# Estimated Vickers hardness, mean nearest-neighbour distance and bulk modulus across a set of elemental crystals

The table below lists the estimated Vickers hardness, mean nearest-neighbour distance and bulk modulus of 6 elemental crystals, all calculated with optB86b-vdW in VASP 6.6.1.

```
crystal	estimated Vickers hardness (GPa)	mean nearest-neighbour distance (Å)	bulk modulus (GPa)
C (diamond)	78	1.546	435.91
Si (diamond)	9	2.362	91.09
Ge (P6_3/mmc)	6	2.491	61.29
Ge (diamond)	6	2.496	60.84
Sn (P6_3/mmc)	3	2.850	39.68
Sn (diamond)	3	2.856	39.20
```

Among all entries, the highest bulk modulus is found for C and the lowest bulk modulus for Sn (diamond), with values of 435.91 GPa and 39.20 GPa respectively. A crystal that stands first when the table is sorted by bulk modulus stands last when it is sorted by mean nearest-neighbour distance, and the same reversal holds for every other position.